Calculations with PBE in VASP gave the maximum shift of a host atom, defect formation energy and outward shift of the neighbours of the 9 nitrogen vacancies in crystals that contain nitrogen in this table.

```json
[
  {"crystal": "Si2GeSn3N8", "crystal structure": "Pm", "defect": "N vacancy (site 3 of 8), cell of 27 atoms", "max. shift of a host atom (Å)": 0.14, "defect formation energy (eV)": 1.887, "mean outward shift of neighbours (Å)": 0.11},
  {"crystal": "Ti2CN", "crystal structure": "Pmm2", "defect": "N vacancy, cell of 31 atoms", "max. shift of a host atom (Å)": 0.12, "defect formation energy (eV)": 2.637, "mean outward shift of neighbours (Å)": 0.09},
  {"crystal": "Sc4AlN5", "crystal structure": "C2/m", "defect": "N vacancy (next to 6 Sc), cell of 29 atoms", "max. shift of a host atom (Å)": 0.08, "defect formation energy (eV)": 3.532, "mean outward shift of neighbours (Å)": 0.07},
  {"crystal": "HfTi2N3", "crystal structure": "P-3m1", "defect": "N vacancy (next to 3 Hf and 3 Ti), cell of 23 atoms", "max. shift of a host atom (Å)": 0.07, "defect formation energy (eV)": 2.976, "mean outward shift of neighbours (Å)": 0.04},
  {"crystal": "Sc3In2N5", "crystal structure": "C2/m", "defect": "N vacancy (next to 4 In and 2 Sc), cell of 29 atoms", "max. shift of a host atom (Å)": 0.12, "defect formation energy (eV)": 1.758, "mean outward shift of neighbours (Å)": 0.02},
  {"crystal": "Al2Ga3InP3N3", "crystal structure": "P31m", "defect": "N vacancy, cell of 35 atoms", "max. shift of a host atom (Å)": 0.55, "defect formation energy (eV)": 2.178, "mean outward shift of neighbours (Å)": 0.01},
  {"crystal": "Ta6CN2", "crystal structure": "P-31m", "defect": "N vacancy, cell of 26 atoms", "max. shift of a host atom (Å)": 0.03, "defect formation energy (eV)": 3.315, "mean outward shift of neighbours (Å)": 0.00},
  {"crystal": "Ga2In2AsN3", "crystal structure": "Pm", "defect": "N vacancy (site 3 of 3), cell of 31 atoms", "max. shift of a host atom (Å)": 0.55, "defect formation energy (eV)": 1.594, "mean outward shift of neighbours (Å)": -0.04},
  {"crystal": "Sn3N4", "crystal structure": "P6_3/m", "defect": "N vacancy (site 2 of 2), cell of 27 atoms", "max. shift of a host atom (Å)": 0.15, "defect formation energy (eV)": 0.786, "mean outward shift of neighbours (Å)": -0.10}
]
```

Averaged over the 3 crystals that contain indium, the maximum shift of a host atom is 0.41 Å, against 0.10 Å for the others. Crystals with a higher defect formation energy mostly have a smaller maximum shift of a host atom. The N vacancy in Al2Ga3InP3N3 and the N vacancy in Sc3In2N5 go against it. Although the defect formation energy of the N vacancy in Al2Ga3InP3N3 (2.178 eV) is higher than that of the N vacancy in Sc3In2N5 (1.758 eV), its maximum shift of a host atom (0.55 Å) is larger than the 0.12 Å of the N vacancy in Sc3In2N5.

Neutral defects only, with energies for exchange of atoms with the pure elements.